# Maximum atomic spin moment, density and formation energy, calculated for crystals that contain niobium

The table lists the maximum atomic spin moment, density and formation energy of 8 crystals that contain niobium, calculated with PBEsol in the unnamed code.

| crystal | structure | max. spin moment of an atom (μB) | density (g/cm³) | formation energy (eV/atom) |
|---|---|---|---|---|
| Hf2Ti4TaNbO16 | Imm2 | 0.36 | 6.63 | -3.0976 |
| HfTi2NbO8 | Cmmm | 0.18 | 6.10 | -3.0648 |
| Ce2NbVO8 | I-4 | 0.67 | 5.99 | -3.0273 |
| NbMnO4 | P2/c | 3.08 | 5.52 | -2.2647 |
| Nb2NiO6 | P-1 | 1.49 | 5.20 | -2.1953 |
| NbMnSi2 | P2_1 | 1.08 | 6.22 | -0.4142 |
| YNb3Mn3Ge6 | P6mm | 2.02 | 7.69 | -0.3666 |
| NbMnSn2 | P2_1 | 2.98 | 8.58 | 0.0185 |

The maximum atomic spin moment and the formation energy broadly move together: crystals with a larger maximum atomic spin moment generally have a higher formation energy. Compare NbMnO4 with NbMnSi2: the maximum atomic spin moment is 3.08 μB against 1.08 μB, so larger for NbMnO4, while the formation energy of NbMnO4 is lower, -2.2647 eV/atom against -0.4142 eV/atom. The highest formation energy belongs to NbMnSn2 and the lowest formation energy to Hf2Ti4TaNbO16.